## Computed minimum direct gap, ionisation energy and electron affinity for a set of films that contain oxygen

For 14 films that contain oxygen, the table gives the minimum direct gap, ionisation energy and electron affinity as calculated with PBE. The calculations were run in CP2K. Before these calculations, the structures had been relaxed with a different method, r2SCAN.

<table>
<tr><th>crystal</th><th>crystal structure</th><th>film</th><th>minimum direct gap (eV)</th><th>ionisation energy (eV)</th><th>electron affinity (eV)</th></tr>
<tr><td>LiNbO2(11-20)</td><td>P6_3/mmc</td><td>7.2 Å</td><td>0.41</td><td>3.04</td><td>2.6</td></tr>
<tr><td>CsAuO(100)</td><td>Cmcm</td><td>8.7 Å</td><td>0.99</td><td>2.88</td><td>1.9</td></tr>
<tr><td>In2O3(0001)</td><td>R-3c</td><td>9.7 Å</td><td>1.42</td><td>6.42</td><td>5.0</td></tr>
<tr><td>SnO2(100)</td><td>rutile</td><td>9.7 Å</td><td>1.52</td><td>8.14</td><td>6.6</td></tr>
<tr><td>GeSnO4(001)</td><td>I4_1/a</td><td>5.4 Å</td><td>1.54</td><td>7.65</td><td>6.2</td></tr>
<tr><td>GeO2(001)</td><td>P4_12_12</td><td>7.2 Å</td><td>2.27</td><td>8.03</td><td>5.8</td></tr>
<tr><td>Li3Al2GaO6(010)</td><td>C2/m</td><td>4.3 Å</td><td>2.43</td><td>5.46</td><td>3.0</td></tr>
<tr><td>La3LuO6(010)</td><td>Cm</td><td>7.7 Å</td><td>2.78</td><td>3.98</td><td>1.2</td></tr>
<tr><td>NbAlO4(010)</td><td>Pbcn</td><td>11.3 Å</td><td>2.79</td><td>6.79</td><td>4.1</td></tr>
<tr><td>LuYO3(11-20)</td><td>P3m1</td><td>7.3 Å</td><td>2.80</td><td>4.35</td><td>1.7</td></tr>
<tr><td>SiGeO4(110)</td><td>I4_1md</td><td>6.5 Å</td><td>3.01</td><td>8.70</td><td>5.7</td></tr>
<tr><td>HfSiO4(100)</td><td>P-42_1m</td><td>6.7 Å</td><td>3.61</td><td>7.76</td><td>4.1</td></tr>
<tr><td>ZrHfO4(010)</td><td>Pmmn</td><td>3.5 Å</td><td>3.75</td><td>6.28</td><td>2.6</td></tr>
<tr><td>SiO2(110)</td><td>I-42d</td><td>10.6 Å</td><td>4.22</td><td>8.16</td><td>4.0</td></tr>
</table>

As a general tendency, the electron affinity and the ionisation energy rise together: crystals whose electron affinity is larger usually have a higher ionisation energy. One exception is GeSnO4(001) compared with SiO2(110): its electron affinity is larger, 6.2 eV against 4.0 eV, but its ionisation energy of 7.65 eV is lower than the 8.16 eV of SiO2(110). Looking at the electron affinity column, SnO2(100) comes out on top with 6.6 eV and La3LuO6(010) at the bottom with 1.2 eV. Taken together, the 3 crystals in the table that contain germanium have a mean electron affinity of 5.9 eV. For the other crystals, the mean is 3.3 eV.